# Computed minimum direct gap and electron affinity of films with (101) faces

The table lists 8 films with (101) faces together with their minimum direct gap and electron affinity, calculated with HSE06@PBE in GPAW 26.7.0. The structures used here are those obtained earlier by relaxation with PBE.

| crystal | crystal structure | film | minimum direct gap (eV) | electron affinity (eV) |
|---|---|---|---|---|
| HfO2(101) | P4_2/nmc | 11.9 Å | 6.1 | 1.99 |
| Bi2SO2(101) | I4/mmm | 7.4 Å | 2.9 | 2.71 |
| Bi2SeO2(101) | I4/mmm | 11.2 Å | 2.2 | 3.08 |
| KInTe2(101) | I4/mcm | 8.5 Å | 2.2 | 3.18 |
| ZnIn2Se4(101) | I-42m | 10.5 Å | 1.8 | 4.57 |
| In2CdSe4(101) | I-42m | 10.6 Å | 1.8 | 4.61 |
| Cs2SnI4Br2(101) | I4/mmm | 6.8 Å | 1.6 | 4.76 |
| SnO2(101) | rutile | 10.8 Å | 2.0 | 6.59 |

Crystals with a larger minimum direct gap tend to have a smaller electron affinity. A counterexample is provided by SnO2(101) and ZnIn2Se4(101). The minimum direct gap is 2.0 eV for SnO2(101) and 1.8 eV for ZnIn2Se4(101), so that of SnO2(101) is larger. The electron affinity is 6.59 eV for SnO2(101) and 4.57 eV for ZnIn2Se4(101), so that of SnO2(101) is larger. The electron affinity ranges from 1.99 eV for HfO2(101) to 6.59 eV for SnO2(101).